### Results for films with (11-20) faces that contain phosphorus: electron affinity and mean nearest-neighbour distance

In this table you will find 17 films with (11-20) faces that contain phosphorus. I computed their electron affinity and mean nearest-neighbour distance with PBEsol, running the unnamed code.

| crystal | crystal structure | film | electron affinity (eV) | mean nearest-neighbour distance (Å) |
|---|---|---|---|---|
| Al2Ga3SbP4(11-20) | R3m | 5.9 Å | 5.044 | 2.371 |
| AlGaPN(11-20) | R3m | 8.6 Å | 4.445 | 1.938 |
| Ga2In3As2P3(11-20) | R3m | 8.2 Å | 3.992 | 2.463 |
| Ga4SbAsP2(11-20) | R3m | 8.0 Å | 4.105 | 2.399 |
| AlGaSbP(11-20) | R3m | 4.2 Å | 3.789 | 2.381 |
| B2PN(11-20) | P3m1 | 8.6 Å | 3.983 | 1.626 |
| In3AsPN(11-20) | P3m1 | 8.0 Å | 4.498 | 2.338 |
| SrCaCu2P2(11-20) | P-3m1 | 4.0 Å | 2.654 | 2.413 |
| K4ZnP2(11-20) | R-3m | 8.4 Å | 2.462 | 2.742 |
| MgZnCdP2(11-20) | – | 8 Å, Cd at the surface | 4.066 | 2.490 |
| Ga5AsP4(11-20) | R3m | 5.8 Å | 5.043 | 2.347 |
| Al4GaAsP4(11-20) | R3m | 3.9 Å | 3.854 | 2.305 |
| AlGa4P2N3(11-20) | R3m | 3.4 Å | 3.436 | 1.958 |
| Al2SbP(11-20) | R3m | 10.3 Å | 4.632 | 2.425 |
| Al5SbAs3P(11-20) | R3m | 8.1 Å | 4.352 | 2.432 |
| InBP2(11-20) | R3m | 7.3 Å | 4.482 | 2.082 |
| In3AsP2(11-20) | P3m1 | 8.4 Å | 4.003 | 2.540 |

If there is a connection between mean nearest-neighbour distance and electron affinity in these crystals, the table does not show it clearly. For Al2Ga3SbP4(11-20) and SrCaCu2P2(11-20) the mean nearest-neighbour distance is nearly the same, 2.371 Å and 2.413 Å, whereas the electron affinity is clearly different, 5.044 eV and 2.654 eV. The electron affinity ranges from 2.462 eV for K4ZnP2(11-20) up to 5.044 eV for Al2Ga3SbP4(11-20).